**Band gap and electron affinity calculated for films with (001) faces**

For 11 films with (001) faces, the band gap and electron affinity were computed at the HSE06 level with VASP. The results are collected in the table. Structural relaxation was carried out in advance with PBEsol.

| crystal | crystal structure | film | band gap (eV) | electron affinity (eV) |
|---|---|---|---|---|
| HfO2(001) | rutile | 6.4 Å | 5.731 | 1.883 |
| La2O3(001) | P-3m1 | 6.0 Å | 5.167 | 1.340 |
| SnPbF4(001) | – | 8 Å, Sn at the surface | 4.950 | 2.140 |
| TiGeO4(001) | P2_1/c | 9.8 Å | 3.743 | 4.214 |
| LiGaO2(001) | I4_1/amd | 8.5 Å | 3.159 | 3.571 |
| GeSnO4(001) | P2_1/c | 10.2 Å | 2.582 | 5.986 |
| SnS2(001) | Fd-3m | 10.3 Å | 1.760 | 4.812 |
| PbTe(001) | rock salt | 19.3 Å | 1.405 | 3.480 |
| SiGe2F(001) | – | 10 Å, H-capped, F at the surface | 1.399 | 6.047 |
| CdS(001) | rock salt | 10.8 Å | 1.324 | 4.372 |
| Zn3W3Se4O8(001) | – | 7 Å, Se at the surface | 0.705 | 4.466 |

Where the electron affinity is larger, the band gap is, as a rule, smaller. This tendency is not followed by GeSnO4(001) and CdS(001). Although GeSnO4(001) has the larger electron affinity (5.986 eV against 4.372 eV), its band gap is larger (2.582 eV against 1.324 eV). The electron affinity ranges from 1.340 eV for La2O3(001) to 6.047 eV for SiGe2F(001).